Comparison of mean nearest-neighbour distance, electron affinity, surface energy and band gap across films that contain arsenic

For 18 films that contain arsenic, the mean nearest-neighbour distance, electron affinity, surface energy and band gap were calculated with r2SCAN, using VASP, and the results are collected in the following table.

```
crystal,crystal structure,film,mean nearest-neighbour distance (Å),electron affinity (eV),surface energy (J/m²),band gap (eV)
GaB2As3(100),Imm2,5.4 Å,2.12,5.32,1.025,0.23
Al2GaAsP2(010),Imm2,5.9 Å,2.36,5.00,0.996,0.68
BeSiAs2(110),I-42d,7.5 Å,2.25,4.74,0.994,0.74
GaAlAs2(11-20),R3m,8.0 Å,2.43,4.04,0.783,1.41
AlInAsP(100),Pmn2_1,10.2 Å,2.41,4.16,0.783,1.43
Al2AsP(11-20),R3m,3.9 Å,2.32,3.62,0.745,2.52
AlGa4As5(11-20),R3m,8.1 Å,2.43,3.97,0.736,1.33
Ga2InAs3(010),Imm2,18.7 Å,2.47,4.19,0.676,0.93
Ga2In3As3P2(11-20),R3m,8.3 Å,2.47,3.81,0.636,1.50
AlInAs2(11-20),P3m1,16.6 Å,2.49,3.82,0.578,1.38
AlGaAsN(11-20),R3m,5.4 Å,2.00,4.63,0.572,0.61
In5Sb2As3(100),I-4m2,6.7 Å,2.70,4.39,0.538,0.40
AlGaSbAs(11-20),R3m,4.2 Å,2.45,3.63,0.530,1.80
GaInAs2(100),Pmn2_1,8.3 Å,2.48,3.77,0.509,1.60
In3Sb2As(100),I-4m2,9.0 Å,2.73,3.94,0.459,0.87
In3SbAsP(100),Imm2,4.4 Å,2.58,3.69,0.447,1.27
AgPbAsS3(001),P2_1/c,10.8 Å,2.40,3.71,0.276,1.90
KAsF6(11-20),R-3,11.1 Å,1.88,3.75,0.121,6.34
```

The largest band gap in the table is found for KAsF6(11-20), at 6.34 eV, and the smallest band gap for GaB2As3(100), at 0.23 eV. On the whole, a larger band gap is accompanied by a smaller electron affinity, though some exceptions occur.

If AlInAsP(100) is compared with In3SbAsP(100), the tendency is seen to be reversed. The band gap of AlInAsP(100) (1.43 eV) is larger than that of In3SbAsP(100) (1.27 eV), whereas its electron affinity (4.16 eV) is larger than that of In3SbAsP(100) (3.69 eV). A second departure from the trend is seen for KAsF6(11-20) and AlGaSbAs(11-20). Here the larger band gap is held by KAsF6(11-20), at 6.34 eV as opposed to 1.80 eV, whereas its electron affinity of 3.75 eV is larger than the value of 3.63 eV calculated for AlGaSbAs(11-20).